Computed work function and density of states near the Fermi level for films that contain copper

The table below lists the work function and density of states near the Fermi level of 8 films that contain copper, all calculated with PBE+D3(BJ) in GPAW 26.7.0. Each structure had first been relaxed with PBE, a separate method from that used for the calculations themselves.

```
crystal          crystal structure                     film  work function (eV)  DOS within 0.2 eV of the Fermi level (states/eV per atom)
InCuO2(11-20)                 P3m1                    7.0 Å                4.62                                                      0.644
InCuAu(001)                   Cmcm                   11.3 Å                4.54                                                      0.363
Al3Cu2Ag(001)                    –  13 Å, Ag at the surface                4.07                                                      0.296
AlCu(001)                        –  13 Å, Cu at the surface                4.29                                                      0.259
MgCu2SnSe4(100)               C2/m                   12.6 Å                5.41                                                      0.391
Al3Cu2Au(001)                    –  13 Å, Au at the surface                4.44                                                      0.296
Cu2AgSn(010)                P2_1/m                    9.0 Å                4.47                                                      0.282
Cu2As(001)                  P4/nmm                    5.9 Å                4.89                                                      0.450
```

A larger work function tends to go with a higher density of states near the Fermi level in this table. The trend is not without exceptions. The work function of MgCu2SnSe4(100) is larger than that of InCuO2(11-20), 5.41 eV compared with 4.62 eV, but the density of states near the Fermi level of MgCu2SnSe4(100) is lower: 0.391 states/eV per atom against 0.644 states/eV per atom.

Averaged over the 3 crystals that contain aluminium, the work function is 4.27 eV. For the others, it is 4.79 eV. Of all the crystals here, MgCu2SnSe4(100) has the largest work function, at 5.41 eV, and Al3Cu2Ag(001) the smallest work function, at 4.07 eV.